**Volume per atom and minimum direct gap for crystals that contain titanium**

Calculations with PBE+D3(BJ) in VASP supplied the volume per atom and minimum direct gap shown here for 13 crystals that contain titanium. Only the formula is needed for the mean atomic mass, so it is not a result of the calculations.

| crystal | mean atomic mass (u) | volume per atom (Å³) | minimum direct gap (eV) |
|---|---|---|---|
| TiSn2Se3S3 (P3m1) | 68.7 | 22.6 | 0.328 |
| Hf4TiS10 (C2/m) | 72.2 | 20.8 | 0.489 |
| Hf3TiS8 (P-3m1) | 70.0 | 20.7 | 0.493 |
| TiSn2S6 (C2/m) | 53.1 | 21.3 | 0.545 |
| TiCu2P2Cl2 (Fmm2) | 44.0 | 19.9 | 0.581 |
| TiSnI8 (P2) | 118.2 | 38.2 | 0.594 |
| Ti2AsPCl2 (Pm) | 45.4 | 19.9 | 0.672 |
| HfTiN2Cl2 (P2_1/m) | 54.2 | 17.9 | 1.097 |
| TiSnN2Cl2 (Pmm2) | 44.2 | 18.0 | 1.408 |
| TiCdCl2O2 (Pmm2) | 43.9 | 18.1 | 2.199 |
| TiSb2H2O6 (P-3m1) | 35.4 | 14.6 | 2.285 |
| HfTiCl8 (P2) | 51.0 | 26.2 | 2.419 |
| Li2TiWF12 (R-3m) | 29.6 | 15.9 | 2.618 |

In general, a larger minimum direct gap goes with a lower mean atomic mass in this table. Consider TiSnI8 and TiSn2Se3S3. Although the minimum direct gap of TiSnI8 is larger (0.594 eV against 0.328 eV), its mean atomic mass is higher: 118.2 u against 68.7 u.